### Crystals of three elements and their elastic constant C33 and elastic constant C12

Set out below are the elastic constant C33 and elastic constant C12 of 11 crystals of three elements. Every value was calculated with VASP 6.6.1, using r2SCAN.

| crystal | C33 (GPa) | C12 (GPa) |
|---|---|---|
| NbMoC2 (P4/mmm) | 668 | 262.2 |
| YB2C2 (P4/mbm) | 230 | 215.5 |
| Zr2CO (P4/mmm) | 524 | 199.9 |
| YBiO3 (P-3m1) | 170 | 138.9 |
| Al4Ni3Ag (P4/mmm) | 206 | 134.4 |
| Sc3AlN4 (R-3m) | 490 | 126.7 |
| SnPbO3 (R-3) | 15 | 59.7 |
| TiNbAl2 (P4/mmm) | 211 | 52.0 |
| Cd6TeS5 (P31m) | 90 | 47.9 |
| BaSiF6 (R-3m) | 139 | 44.3 |
| GaAlAs2 (P-4m2) | 116 | 26.7 |

No crystal in the table exceeds NbMoC2 in elastic constant C12 (262.2 GPa), and none falls below GaAlAs2 (26.7 GPa). The elastic constant C12 and the elastic constant C33 broadly rise together: where the one is higher, the other is usually higher as well. The tendency does not hold for SnPbO3 and BaSiF6. Although the elastic constant C12 of SnPbO3 is higher (59.7 GPa as against 44.3 GPa), its elastic constant C33 of 15 GPa is lower than the 139 GPa of BaSiF6. Another case of this kind concerns YBiO3 and Sc3AlN4. Although the elastic constant C12 of YBiO3 is higher (138.9 GPa, as opposed to 126.7 GPa for Sc3AlN4), its elastic constant C33 is lower, namely 170 GPa against 490 GPa. For the other crystals the mean elastic constant C12 is 78.8 GPa, while for the 3 that contain carbon it is 225.9 GPa.